Crystals that contain tin: mean nearest-neighbour distances

For 11 crystals that contain tin, the table gives mean nearest-neighbour distances. The values come from r2SCAN calculations that I run in the unnamed code. The mean atomic mass is taken from the formula, not from the calculations.

| crystal | mean atomic mass (u) | mean nearest-neighbour distance (Å) |
|---|---|---|
| NiCu2Sn (F-43m) | 76.1 | 2.5946 |
| NiSnSb (Pmn2_1) | 99.7 | 2.5496 |
| SiGe3Sn2 (Cm) | 80.6 | 2.4940 |
| Cu2HgSnSe4 (I-42m) | 95.3 | 2.4727 |
| V12Al3Sn (Fm-3) | 50.7 | 2.4702 |
| Cu2ZnSnSe4 (I-4) | 78.4 | 2.4400 |
| MgCu2SnS4 (I-4) | 49.8 | 2.3408 |
| Ba2SnO4 (I4/mmm) | 65.3 | 2.2349 |
| SiGeSn2O8 (P2/m) | 38.8 | 1.8757 |
| Mg2SiSnN4 (Pm) | 31.4 | 1.8665 |
| SiGe2SnO8 (Cmmm) | 35.0 | 1.8547 |

On the whole, the mean atomic mass rises with the mean nearest-neighbour distance: where the mean nearest-neighbour distance is larger, the mean atomic mass tends to be higher too. Against this tendency, NiCu2Sn has a larger mean nearest-neighbour distance than Cu2HgSnSe4 (2.5946 Å against 2.4727 Å) and yet a lower mean atomic mass (76.1 u against 95.3 u). SiGe2SnO8 has the smallest mean nearest-neighbour distance, 1.8547 Å, and NiCu2Sn the largest, 2.5946 Å.